Listed here are 15 crystals that contain barium with their density, volume per atom and band gap. The values come from calculations with HISS, run in the unnamed code. Unlike the other columns, the mean atomic mass requires no calculation beyond the formula.

```
crystal,structure,density (g/cm³),mean atomic mass (u),volume per atom (Å³),band gap (eV)
CsBaBr3,Pnma,4.05,102,41.8,6.051
BaSrZr2O6,Imm2,5.90,50,14.2,5.873
Ba2GeO4,I4/mmm,6.71,59,14.5,5.307
BaO,P6_3/mmc,5.19,77,24.5,4.084
BaS3,P-42_1m,3.91,58,24.8,2.949
BaSe3,P-42_1m,5.43,94,28.6,2.334
BaPb2,Pnma,7.89,184,38.7,0.204
Ba7CaPb16,Pm,7.90,180,37.8,0.175
BaGe2,CdI2 type,5.68,94,27.5,0.000
BaMgIn3,I-4m2,5.73,101,29.3,0.000
Ba6AlGaO10,I-42m,5.94,60,16.8,0.000
Ba3AlO5,I4/mcm,5.76,58,16.6,0.000
BaSi2,CdI2 type,4.23,64,25.3,0.000
BaCaPb4,Pnma,8.21,168,33.9,0.000
BaMgGa3,I-4m2,5.21,74,23.6,0.000
```

In this set, the density does not follow the band gap in any recognizable way.